**Debye temperature and formation energy for a set of crystals of space group P3m1**

Here you find 8 crystals of space group P3m1. For each of them, the Debye temperature and formation energy were calculated with PBEsol in the unnamed code, and the table shows the results.

```
crystal	elastic Debye temperature (K)	formation energy (eV/atom)
MgHg3S4	183	-0.4986
Cd6SeS5	210	-0.6283
Ge11Pb	283	0.0946
Al3NiPt	444	-0.7966
ZrCuN2	487	-0.6444
Al3CoAg	491	-0.3031
Hf2NbCN2	575	-1.4450
VMo7C4	602	-0.2021
```

For these crystals, knowing the formation energy tells you little about the Debye temperature.